## Table of Poisson's ratio, shear modulus, Debye temperature and band gap for crystals of space group Imma

The unnamed code was used to calculate the Poisson's ratio, shear modulus, Debye temperature and band gap of 6 crystals of space group Imma with PBEsol, and the results were entered in the table.

| crystal | Poisson's ratio | shear modulus (GPa) | elastic Debye temperature (K) | band gap (eV) |
|---|---|---|---|---|
| Ca3SiSe | 0.338 | 13.0 | 245 | 0.42 |
| ScInN2 | 0.253 | 115.6 | 608 | 0.72 |
| MgZnSiS4 | 0.347 | 27.1 | 371 | 0.38 |
| Ca3SiS | 0.317 | 17.3 | 311 | 0.60 |
| TiAlCu | 0.242 | 84.1 | 538 | 0.00 |
| LuCoRh | 0.317 | 59.6 | 297 | 0.00 |

The Debye temperature of a crystal here gave no useful indication of its band gap. Calculations with PBEsol usually underestimate band gaps compared with measurement, so the values here were expected to be too small.